## Calculated elastic constant C44 and bulk modulus of crystals that contain cobalt

Below are 15 crystals that contain cobalt with their elastic constant C44 and bulk modulus, each calculated with MACE-MPA-0 using MACE 0.3.16.

```json
[
  {"crystal": "TiTa3Co8", "structure": "P-4m2", "C44 (GPa)": 84, "bulk modulus (GPa)": 224},
  {"crystal": "Co3W3SiGe2", "structure": "P-6", "C44 (GPa)": 127, "bulk modulus (GPa)": 230},
  {"crystal": "ZnCo4Ge3", "structure": "R3", "C44 (GPa)": 75, "bulk modulus (GPa)": 165},
  {"crystal": "TaCo6SiGe", "structure": "P-6", "C44 (GPa)": 50, "bulk modulus (GPa)": 202},
  {"crystal": "Al2Co", "structure": "CdI2 type", "C44 (GPa)": 44, "bulk modulus (GPa)": 112},
  {"crystal": "MgZn4CoO6", "structure": "P3m1", "C44 (GPa)": 38, "bulk modulus (GPa)": 129},
  {"crystal": "Mn4CoP", "structure": "P4/mcc", "C44 (GPa)": 74, "bulk modulus (GPa)": 169},
  {"crystal": "BeCoNiGe", "structure": "F-43m", "C44 (GPa)": 103, "bulk modulus (GPa)": 199},
  {"crystal": "Al3Co", "structure": "R-3m", "C44 (GPa)": 42, "bulk modulus (GPa)": 97},
  {"crystal": "Co8Pd3Ir3", "structure": "P3m1", "C44 (GPa)": 74, "bulk modulus (GPa)": 214},
  {"crystal": "Co3PtGeS2", "structure": "R-3m", "C44 (GPa)": 59, "bulk modulus (GPa)": 112},
  {"crystal": "ZrCoMoSi2", "structure": "I-4m2", "C44 (GPa)": 57, "bulk modulus (GPa)": 177},
  {"crystal": "CoIrRu", "structure": "P3m1", "C44 (GPa)": 142, "bulk modulus (GPa)": 287},
  {"crystal": "Co3Ru", "structure": "Cu3Au type", "C44 (GPa)": 139, "bulk modulus (GPa)": 207},
  {"crystal": "Fe2CoPd", "structure": "P3m1", "C44 (GPa)": 38, "bulk modulus (GPa)": 161}
]
```

As a rule, the elastic constant C44 is higher where the bulk modulus is higher, with some exceptions. The trend does not hold for TaCo6SiGe and ZnCo4Ge3. With 202 GPa against 165 GPa, TaCo6SiGe has the higher bulk modulus, and still its elastic constant C44, at 50 GPa, is lower than that of ZnCo4Ge3, at 75 GPa. A second exception is Co8Pd3Ir3 against BeCoNiGe: Co8Pd3Ir3 has the higher bulk modulus (214 GPa against 199 GPa), yet its elastic constant C44 of 74 GPa is lower than the 103 GPa of BeCoNiGe.